# Mean nearest-neighbour distance, density and bulk modulus in a set of crystals that contain manganese

Here we look at 12 crystals that contain manganese. Their mean nearest-neighbour distance, density and bulk modulus were calculated with MACE-MPA-0, using MACE, and are given in the table.

| crystal | structure | mean nearest-neighbour distance (Å) | density (g/cm³) | bulk modulus (GPa) |
|---|---|---|---|---|
| MnIn2AgS4 | I-42m | 2.4661 | 4.33 | 47 |
| Mn2Cu4PtSnS8 | Amm2 | 2.3050 | 4.96 | 69 |
| MnCdO2 | R3m | 2.1109 | 5.31 | 91 |
| NbVMn | Imma | 2.5855 | 7.64 | 220 |
| Mn2Zn3Ni | P4/mmm | 2.5876 | 7.73 | 112 |
| Mn3Co3SbAsP | P-6 | 2.3433 | 7.90 | 133 |
| Mn2FeCo5 | I4/mmm | 2.4693 | 8.25 | 174 |
| Mn2Fe2Ni3Pd | Pmmm | 2.5486 | 8.45 | 152 |
| Mn3In2Ru3C2 | P4mm | 2.1833 | 8.97 | 172 |
| Mn6Hg2CN | P4/mmm | 2.1682 | 9.76 | 119 |
| MnNi2Pt | Pmmm | 2.5780 | 11.81 | 181 |
| MnFe3Ni5Pt3 | Pmmm | 2.5364 | 11.93 | 205 |

In general, the density and the bulk modulus go up together, although not in every case. This does not hold for Mn6Hg2CN and NbVMn, though: the density of Mn6Hg2CN is higher (9.76 g/cm³ compared with 7.64 g/cm³), yet its bulk modulus is lower than that of NbVMn (119 GPa compared with 220 GPa).

The bulk modulus ranges from 47 GPa for MnIn2AgS4 up to 220 GPa for NbVMn. NbVMn and Mn2Zn3Ni have nearly the same density (7.64 g/cm³ and 7.73 g/cm³), but their bulk moduli are clearly different (220 GPa and 112 GPa). For the 3 crystals in the table that contain iron, the mean bulk modulus comes to 177 GPa. For all the others it is 127 GPa.